Calculated bulk modulus, Young's modulus, volume per atom and formation energy for 7 crystals of space group Pmn2_1. Method PET-OMAD-S, program UPET.

```
crystal    bulk modulus (GPa)  Young's modulus (GPa)  volume per atom (Å³)  formation energy (eV/atom)
LaLu2ScS6                60.7                     67                 22.16                      -1.893
InPd2P                  130.3                    107                 16.41                      -0.505
Cd2TeS                   48.1                     42                 29.05                      -0.482
In2PBr                   27.8                     36                 26.40                      -0.237
VSbTe4                   25.8                     26                 26.89                      -0.054
SiGe2Pb                  54.1                     69                 25.81                       0.185
GeSn2C                   78.4                    101                 21.25                       0.525
```

In this set, formation energy does not follow bulk modulus in any clear way. Range of formation energy: from -1.893 eV/atom for LaLu2ScS6 to 0.525 eV/atom for GeSn2C.